### Lattice parameter a and density across crystals of space group P4mm that contain antimony

This entry collects the lattice parameter a and density of 12 crystals of space group P4mm that contain antimony. All values come from LDA calculations run in CP2K.

| crystal | a (Å) | density (g/cm³) |
|---|---|---|
| AlSbO3 | 3.5643 | 5.88 |
| CoSbO3 | 3.6304 | 7.10 |
| CuSbBr2F2 | 3.7119 | 5.66 |
| Zn2HgSbP | 3.7963 | 7.23 |
| CuSbI2F2 | 3.9073 | 6.09 |
| AlIn4Sb4P | 3.9633 | 6.43 |
| AlIn4Sb4As | 4.0177 | 6.62 |
| Ga2BiSb | 4.5094 | 7.82 |
| In2SbP | 4.5902 | 6.52 |
| In2SbAs | 4.6368 | 7.05 |
| In2BiSb | 4.8074 | 8.28 |
| Rb2Ca2SbAs | 5.1403 | 3.50 |

- Plotted against each other, the lattice parameter a and the density of these crystals scatter without a clear trend.
- A mean lattice parameter a of 4.5983 Å is found for the 3 crystals that contain arsenic, compared with 4.0534 Å for all other entries.
- The lattice parameter a ranges from 3.5643 Å for AlSbO3 to 5.1403 Å for Rb2Ca2SbAs.

The calculations leave open whether all of these crystals can be prepared, and some of them exist only as computed structures.